For 7 crystals of three elements, the c-axis Drude plasma energy and product of resistivity and mean free path were calculated with rev-vdW-DF2 using VASP 6.6.1, and the results are given in the table.

```
crystal   structure  c-axis Drude plasma energy (eV)  resistivity × mean free path (×10⁻¹⁶ Ω m²)
ZrTaC2       P4/mmm                             6.52                                        9.97
NaMg2As2       R-3m                             5.06                                       27.51
ZrPdTe4       P-3m1                             2.10                                       34.60
NaSn2As2       R-3m                             2.09                                       32.13
TiPdTe4       P-3m1                             1.82                                       31.17
ZrMoTe4       P-6m2                             0.66                                       45.21
TiMoSe4       P-3m1                             0.39                                       32.44
```

Crystals with a higher c-axis Drude plasma energy tend to have a smaller product of resistivity and mean free path. The tendency does not hold for ZrPdTe4 and TiPdTe4. With a c-axis Drude plasma energy of 2.10 eV, ZrPdTe4 exceeds TiPdTe4 (1.82 eV), but its product of resistivity and mean free path, 34.60 ×10⁻¹⁶ Ω m², is larger than that of TiPdTe4, 31.17 ×10⁻¹⁶ Ω m². Values of the product of resistivity and mean free path range from 9.97 ×10⁻¹⁶ Ω m² for ZrTaC2 to 45.21 ×10⁻¹⁶ Ω m² for ZrMoTe4.